Below are the band gap, ionisation energy and electron affinity of 13 films that contain tellurium. They were calculated with PBE. The program was PySCF. The crystal structures had been relaxed beforehand with a different method, PBEsol.

| crystal | crystal structure | film | band gap (eV) | ionisation energy (eV) | electron affinity (eV) |
|---|---|---|---|---|---|
| BaTe3(100) | P-42_1m | 11.9 Å | 0.903 | 4.16 | 3.3 |
| KInTe2(101) | I4/mcm | 5.5 Å | 1.924 | 4.21 | 2.3 |
| SnPb2TeSe2(100) | Imm2 | 8.7 Å | 0.519 | 4.33 | 3.8 |
| LaSbTe(100) | – | 9 Å, Te at the surface | 0.151 | 4.34 | 4.2 |
| Ge2SnTe3(010) | Cm | 4.2 Å | 0.494 | 4.49 | 4.0 |
| Sn2TeSe(11-20) | R-3m | 8.7 Å | 0.571 | 4.51 | 3.9 |
| HgTe(110) | zinc blende | 9.2 Å | 0.747 | 4.52 | 3.8 |
| GeTe(11-20) | R3m | 22.9 Å | 0.377 | 4.56 | 4.2 |
| InTe(101) | I4/mcm | 5.4 Å | 0.570 | 4.63 | 4.1 |
| IrSbTe(100) | Pca2_1 | 6.4 Å | 0.452 | 4.87 | 4.4 |
| CdHg2Te3(010) | – | 14 Å, Te at the surface | 0.813 | 4.98 | 4.2 |
| CdTe(110) | zinc blende | 11.6 Å | 1.422 | 5.19 | 3.8 |
| Cd2TeS(11-20) | – | 8 Å, Te at the surface | 2.017 | 5.57 | 3.6 |

The band gap ranges from 0.151 eV for LaSbTe(100) to 2.017 eV for Cd2TeS(11-20). In most cases, the crystal with the larger electron affinity has the smaller band gap. CdHg2Te3(010) and SnPb2TeSe2(100) go against this tendency. The electron affinity of CdHg2Te3(010) is larger, at 4.2 eV against 3.8 eV. Yet its band gap is larger, at 0.813 eV against 0.519 eV. The comparison of IrSbTe(100) with LaSbTe(100) also runs against the tendency. The electron affinity is 4.4 eV for IrSbTe(100) and 4.2 eV for LaSbTe(100), so it is larger for IrSbTe(100). The band gap is 0.452 eV for IrSbTe(100) and 0.151 eV for LaSbTe(100), so it is larger for IrSbTe(100). 3 crystals in the table contain cadmium. Their mean band gap is 1.417 eV. The mean for the other crystals is 0.671 eV.